Listed below are the formation energy, electron–phonon coupling constant, electron mean free path at 300 K and lattice parameter a of 14 crystals of space group Fm-3m that contain copper. The values were calculated with the unnamed plane-wave code at the r2SCAN level.

| crystal | formation energy (eV/atom) | electron–phonon coupling λ | electron mean free path at 300 K (nm) | a (Å) |
|---|---|---|---|---|
| Al7Cu | -0.02 | 0.39 | 14.80 | 7.8762 |
| InCu6Sn | 0.05 | 0.31 | 15.01 | 7.6311 |
| CuAu7 | 0.00 | 0.26 | 22.27 | 8.1475 |
| Cu7Ge | 0.01 | 0.21 | 19.36 | 7.2423 |
| InCu7 | 0.04 | 0.21 | 22.65 | 7.4052 |
| Cu7Si | -0.04 | 0.20 | 19.63 | 7.1682 |
| GaCu7 | -0.05 | 0.19 | 24.07 | 7.2280 |
| AlCu7 | -0.09 | 0.18 | 24.70 | 7.2241 |
| CuAg7 | 0.05 | 0.17 | 37.52 | 8.1020 |
| Cu7Au | 0.00 | 0.15 | 31.09 | 7.3328 |
| Cu7Rh | 0.00 | 0.15 | 17.96 | 7.2326 |
| Cu7Pd | -0.05 | 0.10 | 44.20 | 7.2579 |
| NiCu7 | 0.01 | 0.09 | 39.44 | 7.1187 |
| Ni6Cu2C | 0.04 | 0.05 | 31.36 | 7.1706 |

As a general tendency, crystals whose electron mean free path at 300 K is longer have a smaller electron–phonon coupling constant. One counterexample is found in InCu7, whose electron mean free path at 300 K is longer than that of Cu7Rh (22.65 nm against 17.96 nm) while its electron–phonon coupling constant is larger (0.21 against 0.15).

In the series AlCu7 24.70 nm, GaCu7 24.07 nm, InCu7 22.65 nm, where a single element is replaced by the next member down its group, the electron mean free path at 300 K decreases at every step. The electron mean free paths at 300 K range from 14.80 nm for Al7Cu to 44.20 nm for Cu7Pd.